Table of ionisation energy, electron affinity and minimum direct gap for films with (110) faces

All values of ionisation energy, electron affinity and minimum direct gap in this table come from PBEsol calculations performed with GPAW 26.7.0 on 10 films with (110) faces. All crystal structures were relaxed beforehand with PBE.

```
crystal       crystal structure             film  ionisation energy (eV)  electron affinity (eV)  minimum direct gap (eV)
BN(110)             zinc blende            6.4 Å                    6.58                   4.451                    2.489
InCuSe2(110)              I-42d            6.2 Å                    5.21                   4.450                    0.923
GaN(110)            zinc blende            6.4 Å                    5.86                   4.301                    1.747
ZnTe(110)           zinc blende           13.1 Å                    5.23                   3.751                    1.479
ZnBeO2(110)               I-42d            6.1 Å                    6.31                   3.736                    2.864
Pb3SeS2(110)             I4/mmm           12.2 Å                    4.48                   3.377                    1.108
YScInN3(110)               I4mm            4.7 Å                    3.69                   3.206                    0.486
SiC(110)            zinc blende  7.8 Å, H-capped                    5.09                   3.147                    2.076
BaTe(110)             rock salt           17.5 Å                    3.98                   2.723                    1.270
MgO(110)              rock salt           15.0 Å                    4.70                   2.568                    2.132
```

There is a general tendency for the electron affinity to be larger where the ionisation energy is higher. An exception is ZnBeO2(110): its ionisation energy (6.31 eV) is higher than that of InCuSe2(110) (5.21 eV), yet its electron affinity, 3.736 eV, is smaller than that of InCuSe2(110) (4.450 eV). Averaged over the 3 entries that contain nitrogen, the electron affinity is 3.986 eV, whereas the remaining crystals average 3.393 eV.